Here I collect 12 crystals that contain magnesium together with their longitudinal speed of sound, minimum optical phonon frequency and volume per atom. All values come from my own PET-MAD-S 1.6 calculations in UPET 0.3.1.

```
crystal      structure  longitudinal speed of sound (km/s)  min. optical phonon at Γ (cm⁻¹)  volume per atom (Å³)
Mg2Hg2TeSe3       P3m1                               3.300                            19.54                29.729
Mg2Hg2TeSe3         Cm                               3.320                            22.07                29.561
Mg2Cu4Se3S3       P3m1                               4.574                            26.24                20.378
Mg5Te4S            R3m                               3.992                            26.40                31.291
Mg4CdSe5           R3m                               4.354                            31.08                26.866
MgCd5TeSe5          Cm                               3.562                            33.00                29.372
BaMgI2F2            Cm                               3.073                            34.95                27.547
Mg2TaN3           C2/m                               7.287                            37.47                10.400
Mg2Zn2TeSe3         Cm                               4.229                            48.62                26.029
Mg10Al3Tl           Cm                               5.171                            59.47                21.556
Mg3Se2S           Imm2                               5.089                            76.57                25.097
MgZn3Se4         I-42m                               4.421                            76.72                23.584
```

Of the crystals in the table, Mg2TaN3 has the highest longitudinal speed of sound (7.287 km/s) and BaMgI2F2 the lowest (3.073 km/s). As a rough rule, the larger the volume per atom, the lower the longitudinal speed of sound, with some exceptions. Compare Mg5Te4S and BaMgI2F2. The volume per atom is 31.291 Å³ for Mg5Te4S and 27.547 Å³ for BaMgI2F2, the longitudinal speed of sound 3.992 km/s and 3.073 km/s. Here the crystal with the larger volume per atom has the higher longitudinal speed of sound, contrary to the trend. Of the crystals in the table, 5 contain tellurium. Their mean longitudinal speed of sound is 3.681 km/s, against 4.853 km/s for the remaining ones. Calculations of this kind leave open whether each of these crystals can be made. A few exist only on paper.